# Calculated surface energy, work function and density of states near the Fermi level of films that contain tungsten

This table holds 10 films that contain tungsten. Its columns give the surface energy, work function and density of states near the Fermi level. All values came from LDA calculations in VASP.

| crystal | crystal structure | film | surface energy (J/m²) | work function (eV) | DOS within 0.2 eV of the Fermi level (states/eV per atom) |
|---|---|---|---|---|---|
| VWO4(010) | Cmmm | 6.7 Å | 1.15 | 6.0 | 0.616 |
| TaNbW2O8(010) | Cmmm | 10.4 Å | 1.68 | 5.1 | 0.476 |
| WN(11-20) | WC type | 8.5 Å | 2.21 | 4.8 | 0.536 |
| TiWSi4(110) | F222 | 4.0 Å | 2.25 | 4.5 | 0.600 |
| W3Si4Ge2(100) | C2/m | 11.8 Å | 2.60 | 4.9 | 0.418 |
| WSi2(001) | I4/mmm | 15.6 Å | 2.85 | 4.6 | 0.366 |
| WMo2(010) | Cmmm | 19.8 Å | 3.40 | 4.9 | 0.665 |
| W2Mo(110) | Cmme | 3.8 Å | 3.63 | 4.5 | 1.082 |
| TaW(100) | Cmmm | 8.0 Å | 3.80 | 4.3 | 0.934 |
| NbWB2(010) | Amm2 | 4.8 Å | 4.31 | 4.6 | 0.750 |

Work function and surface energy tended to move in opposite directions. A larger work function usually came with a lower surface energy. An exception appeared with WMo2(010). Its work function of 4.9 eV exceeded the 4.5 eV of TiWSi4(110). Its surface energy of 3.40 J/m² was nonetheless higher than that of TiWSi4(110), which was 2.25 J/m².